# Point defects in crystals that contain sulfur, calculated substitution energy, change in volume per atom and distance to the site's neighbours

Below are the substitution energy, change in volume per atom and distance to the site's neighbours of 17 point defects in crystals that contain sulfur. The values come from SevenNet-0 calculations done in SevenNet 0.13.0, not from measurement.

| crystal | crystal structure | defect | substitution energy (eV) | change in volume (%) | mean distance to neighbours (Å) |
|---|---|---|---|---|---|
| Zn5Se2S3 | R3m | I-doped, cell of 30 atoms | 0.836 | 3.218 | 2.7511 |
| CdAg2SnSe2S2 | Fmm2 | Br-doped, cell of 32 atoms | -0.515 | 2.320 | 3.0168 |
| MgZn4Se4S | R3m | I-doped, cell of 30 atoms | 0.632 | 1.942 | 2.8132 |
| Zn3TeSeS | P3m1 | Cl-doped, cell of 36 atoms | -0.050 | 1.719 | 2.7125 |
| Mg2SnPb3S6 | P3m1 | Sb-doped, cell of 36 atoms | 1.668 | 1.534 | 3.0808 |
| SrS2 | I4/mcm | Br-doped, cell of 24 atoms | -0.241 | 1.524 | 2.7382 |
| BaAl2Se2S2 | Cccm | As-doped, cell of 28 atoms | 2.147 | 1.151 | 2.4430 |
| ZnS | wurtzite | As-doped, cell of 36 atoms | 1.958 | 1.055 | 2.4053 |
| CdS | zinc blende | Ca-doped, cell of 32 atoms | -2.484 | 1.044 | 2.6950 |
| GeS2 | I-42d | In-doped, cell of 48 atoms | 0.279 | 1.030 | 2.4921 |
| InCo3SnS2 | R-3m | Bi-doped, cell of 28 atoms | 0.633 | 0.917 | 2.7278 |
| Zn6SeS5 | P3m1 | As-doped, cell of 48 atoms | 1.942 | 0.797 | 2.4020 |
| Ni3S4 | Fd-3m | Mn-doped, cell of 28 atoms | -0.183 | 0.417 | 2.1528 |
| CuS | P4_2/mmc | Al-doped, cell of 32 atoms | -1.264 | 0.231 | 2.3168 |
| Be3CdSeS3 | P3m1 | As-doped, cell of 32 atoms | 1.924 | 0.211 | 2.1363 |
| Cd6Se5S | R3 | Mg-doped, cell of 24 atoms | -1.238 | -0.879 | 2.6032 |
| Cd4HgS5 | R3m | N-doped, cell of 30 atoms | 3.261 | -2.773 | 2.2074 |

At the top of the range in change in volume per atom sits I-doped Zn5Se2S3 with 3.218 %, and at the bottom N-doped Cd4HgS5 with -2.773 %. The distance to the site's neighbours and the change in volume per atom broadly follow each other in this table: where one is larger, the other is mostly larger. Compare Bi-doped InCo3SnS2 and As-doped BaAl2Se2S2: Bi-doped InCo3SnS2 has a larger distance to the site's neighbours, 2.7278 Å against 2.4430 Å, and still its change in volume per atom of 0.917 % is smaller than the 1.151 % of As-doped BaAl2Se2S2. The tendency also fails for Mg-doped Cd6Se5S and As-doped Zn6SeS5. Although the distance to the site's neighbours of Mg-doped Cd6Se5S (2.6032 Å) is larger than that of As-doped Zn6SeS5 (2.4020 Å), the change in volume per atom of Mg-doped Cd6Se5S (-0.879 %) is smaller than that of As-doped Zn6SeS5 (0.797 %). Averaged over the 5 crystals that contain cadmium, the change in volume per atom is -0.015 %. For the rest it is 1.295 %.

The defect energies are given for neutral defects, with atoms exchanged with the pure elements.